## Calculated distance to the site's neighbours and change in volume per atom for point defects in crystals that contain copper

The table below lists the distance to the site's neighbours and change in volume per atom of 12 point defects in crystals that contain copper, all calculated with r2SCAN in the unnamed plane-wave code.

| crystal | crystal structure | defect | mean distance to neighbours (Å) | change in volume (%) |
|---|---|---|---|---|
| In4CuAg3Te8 | P-4 | Tl-doped, cell of 32 atoms | 2.8954 | 0.5 |
| GaCuTe2 | I-42d | 25% Ge | 2.7631 | 1.7 |
| Cu2Sb | P4/nmm | Ge-doped, cell of 24 atoms | 2.6522 | -1.9 |
| Ti2Al2Cu2PtIr | P-4m2 | Si-doped, cell of 32 atoms | 2.6097 | -0.4 |
| Cu3SbSe4 | Pmn2_1 | Te-doped, cell of 32 atoms | 2.6020 | 1.4 |
| Cu2ZnSnS4 | I-42m | Au-doped, cell of 40 atoms | 2.5880 | 1.4 |
| CuAgBr2 | P-4m2 | Te-doped, cell of 32 atoms | 2.5542 | 0.8 |
| Al5FeCu4 | P4/mmm | Co-doped, cell of 40 atoms | 2.4508 | 0.0 |
| Cu2Se | Cmcm | 25% As | 2.3537 | -1.1 |
| Cu2GeS3 | Imm2 | Zn-doped, cell of 30 atoms | 2.3418 | 1.4 |
| BaCu3O4 | Cmmm | Li-doped, cell of 32 atoms | 1.9866 | -0.4 |
| CuPN2 | I-42d | 25% Mo | 1.9374 | 6.7 |

CuPN2 with 25% Mo shows the largest change in volume per atom in this set, 6.7 %, and Ge-doped Cu2Sb the smallest, -1.9 %. Knowing the change in volume per atom of a crystal here does not tell you much about its distance to the site's neighbours, since the two are not related in any obvious way.